Computed density and volume per atom for a set of crystals of the CsCl type

The table below gives the density and volume per atom of 6 crystals of the CsCl type, as calculated with BLYP+D3(BJ) in the unnamed code. The mean atomic mass is not a result of the calculations. It follows directly from the chemical formula.

```
crystal  density (g/cm³)  mean atomic mass (u)  volume per atom (Å³)
BaZn                 5.2                101.36                  32.3
TlS                  8.4                118.22                  23.4
LiPb                 8.6                107.07                  20.6
InPd                10.6                110.62                  17.4
CuPd                10.8                 84.98                  13.0
HfPd                13.3                142.46                  17.8
```

Taken as a whole, the table shows a smaller volume per atom for crystals whose density is higher. Compare HfPd and InPd: the density is higher for HfPd (13.3 g/cm³ against 10.6 g/cm³), whereas the volume per atom of HfPd is larger (17.8 Å³ against 17.4 Å³). This does not follow the tendency.

Despite occupying more volume per atom, HfPd has the higher density. Its atoms have a mean mass of 142.46 u, against 110.62 u for InPd, and this accounts for the difference. A mean density of 11.6 g/cm³ is found for the 3 crystals that contain palladium, and one of 7.4 g/cm³ for all other crystals in the table. The values of density lie between 5.2 g/cm³, found for BaZn, and 13.3 g/cm³, found for HfPd.